For 7 crystals of the CdI2 type, the table gives the lattice parameter a and lattice thermal conductivity at 300 K, all calculated in VASP at the rev-vdW-DF2 level.

```
crystal  a (Å)  lattice thermal conductivity at 300 K (W/(m K))
NiO2     2.812                                           195.78
PdO2     3.078                                           186.54
PtO2     3.151                                           253.80
HfS2     3.613                                            12.45
ZrS2     3.653                                            12.09
SnS2     3.687                                             9.31
SnSe2    3.866                                             4.87
```

At 3.866 Å, the lattice parameter a of SnSe2 is the largest lattice parameter a here. The smallest lattice parameter a is that of NiO2, at 2.812 Å. The lattice thermal conductivity at 300 K and the lattice parameter a mostly move in opposite directions, so a higher lattice thermal conductivity at 300 K usually means a smaller lattice parameter a. PtO2 doesn't follow this tendency: its lattice thermal conductivity at 300 K is higher than that of NiO2 (253.80 W/(m K) against 195.78 W/(m K)), yet its lattice parameter a is larger (3.151 Å against 2.812 Å). The mean lattice parameter a is 3.014 Å across the 3 crystals that contain oxygen, compared with 3.705 Å across the others. Here the lattice parameter a rises steadily as one element moves down its group: NiO2 2.812 Å, PdO2 3.078 Å, PtO2 3.151 Å.